Calculated density and lattice parameter a for crystals of space group P2_13

For 7 crystals of space group P2_13 I calculated the density and lattice parameter a with PBEsol, using the unnamed code, and collected the results below. Mean atomic mass is listed for reference. It follows from the formula.

| crystal | density (g/cm³) | a (Å) | mean atomic mass (u) |
|---|---|---|---|
| CrGe | 8.0 | 4.700 | 62.3 |
| MnSi | 6.2 | 4.470 | 41.5 |
| GaPt | 14.9 | 4.903 | 132.4 |
| CoSi | 6.8 | 4.386 | 43.5 |
| MnGe | 8.3 | 4.680 | 63.8 |
| NiSi | 6.5 | 4.468 | 43.4 |
| RuSi | 8.3 | 4.690 | 64.6 |

There is a rough trend. A higher mean atomic mass usually comes with a larger lattice parameter a. Compare CoSi and MnSi: CoSi has a mean atomic mass of 43.5 u and MnSi one of 41.5 u, so CoSi has the higher mean atomic mass. Its lattice parameter a is smaller, though: 4.386 Å for CoSi, 4.470 Å for MnSi.

Mean lattice parameter a: 4.503 Å for the 4 crystals that contain silicon, 4.761 Å for all others. Of all the crystals here, CoSi has the smallest lattice parameter a, 4.386 Å, and GaPt the largest, 4.903 Å.